This table summarises the gap between filled and empty levels, maximum shift of a host atom and defect formation energy of 9 sulfur vacancies. The values are not measured but were calculated with PBE in the unnamed code.

```
crystal,crystal structure,defect,gap between filled and empty levels (eV),max. shift of a host atom (Å),defect formation energy (eV)
Mg6ZnS7,R-3m,"S vacancy (site 3 of 4), cell of 41 atoms",0.500,0.084,4.1
Sc4SeS5,–,"S vacancy (site 1 of 5), sheet, cell of 29 atoms",0.152,0.215,3.1
Cd5SeS4,R3m,"S vacancy (site 1 of 4), cell of 29 atoms",0.986,0.584,2.7
Cd4SeS3,P3m1,"S vacancy (site 1 of 3), cell of 31 atoms",1.266,0.765,2.7
Cr2CdS4,spinel,"S vacancy, cell of 27 atoms",0.619,1.060,2.7
MgHgS2,P-4m2,"S vacancy, cell of 31 atoms",1.508,0.739,2.1
MgS,rock salt,"S vacancy, cell of 53 atoms",1.243,0.073,1.3
Al2S3,P6_1,"S vacancy (site 2 of 3), cell of 29 atoms",2.282,0.655,1.0
SnS2,I-42d,"S vacancy, cell of 29 atoms",1.651,0.565,0.5
```

As a rule, though with some exceptions, the crystals with a larger gap between filled and empty levels are those with a lower defect formation energy. One departure concerns the S vacancy in Mg6ZnS7 and the S vacancy in Sc4SeS5. With a gap between filled and empty levels of 0.500 eV, the S vacancy in Mg6ZnS7 exceeds the S vacancy in Sc4SeS5 (0.152 eV), while its defect formation energy, at 4.1 eV, is higher than that of the S vacancy in Sc4SeS5, at 3.1 eV. The gap between filled and empty levels ranges from 0.152 eV for the S vacancy in Sc4SeS5 to 2.282 eV for the S vacancy in Al2S3.